**Calculated minimum direct gaps for crystals that contain scandium**

Calculated values of minimum direct gaps for 20 crystals that contain scandium follow. Method: HSE03, program: the unnamed code. Before the calculations, each structure was relaxed using PBE. The mean atomic mass is derived from the composition alone, not from the calculations.

| crystal | structure | minimum direct gap (eV) | mean atomic mass (u) |
|---|---|---|---|
| ScAlB2N4 | P-42m | 3.699 | 18.7 |
| Sc3Al2N5 | I4/mmm | 1.208 | 25.9 |
| KScF4 | I-4m2 | 8.080 | 26.7 |
| Sc2AlGaO6 | R3 | 5.981 | 28.3 |
| ScAl3Ga2N6 | P3m1 | 3.885 | 29.1 |
| ScN | rock salt | 1.829 | 29.5 |
| YSc3AlN5 | R3m | 1.975 | 32.1 |
| Sc2AlInO6 | R3 | 5.018 | 32.8 |
| ScAlGa2N4 | P-42m | 3.740 | 33.4 |
| ScAlP2 | P3m1 | 2.482 | 33.5 |
| Sc4AlInN6 | C2 | 2.716 | 33.8 |
| Sc3Ga2N5 | I4/mmm | 1.371 | 34.4 |
| Y2ScAlN4 | I4/mmm | 1.322 | 38.2 |
| Sc3In2N5 | I4/mmm | 1.494 | 43.5 |
| ScAlIn2N4 | P-42m | 2.343 | 44.7 |
| ScGaInN3 | I4mm | 1.498 | 45.3 |
| ScTaO4 | C2/c | 5.262 | 48.3 |
| Y2ScInN4 | I4/mmm | 1.240 | 49.2 |
| YSc2In3N6 | Cm | 2.382 | 50.6 |
| YScTa2O8 | C2 | 5.319 | 52.0 |

The minimum direct gap is largest for KScF4 at 8.080 eV and smallest for Sc3Al2N5 at 1.208 eV. In this set, mean atomic mass shows no clear dependence on minimum direct gap. Down one group, with only one element changed, the minimum direct gap rises at each step: Sc3Al2N5 1.208 eV, Sc3Ga2N5 1.371 eV, Sc3In2N5 1.494 eV.